Computed densities of states near the Fermi level of crystals with the rutile structure

The densities of states near the Fermi level in the following table are calculated values. They were obtained with PBEsol in FLEUR for 10 crystals with the rutile structure. Note the two steps: the structures were relaxed with r2SCAN, and the properties were calculated afterwards with a different method. Keep in mind that the mean atomic mass is given by the formula. It is not an output of the calculations.

```
crystal	mean atomic mass (u)	DOS within 0.2 eV of the Fermi level (states/eV per atom)
Hf2N	124	0.409
IrO2	75	0.475
Mo2N	69	0.739
TiSe2	69	0.192
Zr2N	65	0.519
NbO2	42	0.496
VS2	38	0.846
Ti2N	37	0.497
VO2	28	0.511
TiH2	17	0.355
```

The density of states near the Fermi level ranges from 0.192 states/eV per atom for TiSe2 to 0.846 states/eV per atom for VS2. No clear connection between the mean atomic mass and the density of states near the Fermi level can be seen in this table. The series Ti2N 0.497 states/eV per atom, Zr2N 0.519 states/eV per atom, Hf2N 0.409 states/eV per atom replaces one element by the next one down its group, yet the density of states near the Fermi level goes up at some steps and down at others.